This table gathers calculated values of the net spin moment per atom, band gap and mean nearest-neighbour distance for 7 crystals of space group P4mm that contain lead. All of them come from PBEsol calculations run in VASP.

```
crystal,net moment per atom (μB),band gap (eV),mean nearest-neighbour distance (Å)
CdFeIrPb,0.64,0.00,2.79
MnCdFePb,1.50,0.00,2.81
CdFePtPb,0.67,0.00,2.81
FeNiHgPb,0.66,0.00,2.73
TiVCu3Pb3,0.31,0.00,2.71
Fe4PbAs,1.53,0.00,2.46
CdFeNiPb,0.65,0.00,2.73
```

Within this set of crystals, the net spin moment per atom does not depend on the mean nearest-neighbour distance in any evident manner.